Calculated values of formation energy and band gap are given for 8 crystals that contain zinc. The calculations used PBEsol in VASP.

```
crystal            formation energy (eV/atom)  band gap (eV)
Zn2AlCo3 (I4/mmm)                       -0.21            0.0
Mg2Zn2CdTe5 (Pm)                        -0.54            1.2
ZnBeO2 (I-42d)                          -2.13            2.7
Zn5CdSb4 (P-42m)                         0.18            0.0
Mg3ZnSi4As8 (P1)                        -0.24            1.1
Mg3Zn4CdO8 (R-3m)                       -1.84            0.9
Na6ZnGa2 (R-3m)                          0.01            0.0
ZnCdGeSnO6 (R3)                         -1.57            1.5
```

Averaged over the 3 crystals that contain oxygen, the band gap is 1.7 eV. The remaining crystals average 0.5 eV. Where the formation energy is higher, the band gap is mostly smaller. For Mg2Zn2CdTe5 and Mg3Zn4CdO8 the order is different: Mg2Zn2CdTe5 has the higher formation energy (-0.54 eV/atom versus -1.84 eV/atom), while its band gap (1.2 eV) is larger than that of Mg3Zn4CdO8 (0.9 eV).